For this part of the work we calculated the volume per atom and density of 17 crystals that contain palladium, using PBE as implemented in the unnamed plane-wave code, and the results are collected in the table below. The column for mean atomic mass is derived from the formulas alone and required no calculation.

```
crystal,structure,volume per atom (Å³),density (g/cm³),mean atomic mass (u)
Pd4B,Pmm2,14.7,9.9,87.3
PdOs2F,R-3m,15.3,13.7,126.5
AuPd2,P4/nmm,17.2,13.2,136.6
AlPd4,P-43m,18.0,8.3,90.5
Au2Pd,cubic Laves,18.5,15.0,166.8
Pd2Br,Pnnm,19.9,8.1,97.6
Pd2Re,rutile,20.6,10.7,133.0
Zr3PdSe4,Pm-3m,21.4,6.7,87.0
PdSn2S4,I4/mmm,22.1,5.1,67.4
Hf2Pd2Se2Br2O3,P6mm,22.2,6.4,85.1
Pd2PtS6,R-3,23.0,4.8,66.7
PdSb3,Cu3Au type,24.0,8.1,117.9
Ag2Pd,rutile,24.1,7.4,107.4
PdTe3,Cu3Au type,25.3,8.0,122.3
PdPt3Se8,P-3m1,25.4,7.2,110.3
PdCl4,Pnnm,27.5,3.0,49.6
Al3Pd2Si,P6/mmm,28.3,3.1,53.6
```

Among these crystals, Au2Pd has the highest density, at 15.0 g/cm³, while PdCl4 has the lowest, at 3.0 g/cm³. In most cases, the crystals whose mean atomic mass is higher are also those whose density is higher. Against this trend, PdTe3 combines a higher mean atomic mass than Pd4B (122.3 u versus 87.3 u) with a density that is lower (8.0 g/cm³ versus 9.9 g/cm³). In spite of its heavier atoms, PdTe3 is less dense than Pd4B, and this is explained by the larger volume per atom of PdTe3: 25.3 Å³, while that of Pd4B is 14.7 Å³. Because density equals mean atomic mass over volume per atom, this is sufficient to reverse the order set by the masses.